### Computed formation energy and density of states near the Fermi level for crystals that contain sulfur

We calculated the formation energy and density of states near the Fermi level of 9 crystals that contain sulfur with TPSS, running the calculations in VASP. The table gathers the results.

| crystal | structure | formation energy (eV/atom) | DOS within 0.2 eV of the Fermi level (states/eV per atom) |
|---|---|---|---|
| Ni3S2 | R32 | -0.292 | 0.41 |
| TiS | NiAs type | -1.497 | 0.55 |
| Ba2AlOsS6 | Fm-3m | -1.015 | 0.79 |
| VS | NiAs type | -0.900 | 0.80 |
| V3S2 | R32 | -0.447 | 1.17 |
| CoS | NiAs type | -0.256 | 0.75 |
| NaLiTa2S6 | Cmmm | -0.894 | 0.18 |
| WS3 | ReO3 type | 0.058 | 0.64 |
| Sr2PdS3 | Immm | -1.514 | 0.33 |

Of all the crystals listed, WS3 has the highest formation energy and Sr2PdS3 the lowest formation energy, with 0.058 eV/atom and -1.514 eV/atom. For formation energy and density of states near the Fermi level, this table shows no clear relation.